### Degree of spin polarisation near the Fermi level and net spin moment per atom of crystals that contain sodium

The table below holds 10 crystals that contain sodium. Its columns give the degree of spin polarisation near the Fermi level and net spin moment per atom. The values come from calculations with r2SCAN in VASP 6.6.1. Structure relaxation was done separately, with PBE. Unlike the other columns, the mean atomic mass is not computed. It is taken from the formula.

```
crystal,mean atomic mass (u),degree of spin polarisation (%),net moment per atom (μB)
Na2VF6 (P-31m),23,100,0.11
Na2VF6 (P-3m1),23,100,0.11
NaCrN2 (I-42d),26,100,0.25
NaLuVO4 (I4mm),45,100,0.14
NaLaVO4 (I4mm),40,99,0.14
NaTiS2 (R-3m),34,86,0.25
NaCrWS4 (P2/m),55,63,0.22
NaScFe2O4 (P4/mmm),30,62,0.87
Na2Ti2Sb2O (I4/mmm),57,34,0.21
KNaCo4Se4 (C2/m),61,3,0.86
```

A higher degree of spin polarisation near the Fermi level usually means a lower mean atomic mass in this table. The link is a tendency, not an exact one. An exception appears with NaLuVO4 and NaScFe2O4. Of the two, NaLuVO4 has the higher degree of spin polarisation near the Fermi level: 100 % versus 62 %. Its mean atomic mass, however, is higher: 45 u versus 30 u. Split the table into two groups. The 4 crystals that contain vanadium average 100 % in degree of spin polarisation near the Fermi level. The rest average 58 %.

Not every crystal in this list is known to be makeable. Calculations of this kind do not settle that. A few exist only on paper.